Band gaps of crystals that contain oxygen

The band gaps of 9 crystals that contain oxygen in this table come from r2SCAN+rVV10 calculations in VASP. The structures used here are PBE relaxations. Unlike the other columns, mean atomic mass needs no calculation beyond the formula.

```
crystal     structure  mean atomic mass (u)  band gap (eV)
NaAlSi2O6        C2/c                 20.21          5.945
La2ScAlO6         R-3                 44.58          4.898
La2YAlO6          R-3                 48.97          4.828
BaSrHfSnO6      F-43m                 61.81          4.481
Zr3Hf2O10        R-3m                 52.71          3.866
Ta3NbO10           Pm                 56.84          3.189
YMg2VO6            Cc                 28.45          2.444
Sr2ZrRuO6      P4/mmm                 46.35          0.000
Ti4O5            I4/m                 30.16          0.000
```

The mean atomic mass does not follow the band gap in any clear way here. Mean band gap: 5.224 eV for the 3 crystals that contain aluminium, 2.330 eV for the rest.